# Results for crystals that contain magnesium: band gap, static permittivity and refractive index

Calculations with r2SCAN in the unnamed code gave the band gap, static permittivity and refractive index listed here for 6 crystals that contain magnesium.

\begin{tabular}{lrrrr}
\hline
crystal & structure & band gap (eV) & static relative permittivity & long-wavelength refractive index \\
\hline
MgCdTe2 & P3m1 & 1.84 & 9 & 2.5 \\
MgCdSe2 & R3m & 1.86 & 8 & 2.3 \\
Mg2SiSnN4 & Pc & 2.74 & 9 & 2.2 \\
Mg2SiSnN4 & P2\_1 & 2.79 & 9 & 2.2 \\
MgZn3S4 & P-43m & 2.94 & 8 & 2.2 \\
MgS & P6\_3mc & 4.14 & 6 & 1.9 \\
\hline
\end{tabular}

Crystals with a larger band gap mostly had a lower refractive index. The smallest band gap in the table belonged to MgCdTe2 (1.84 eV), the largest to MgS (4.14 eV).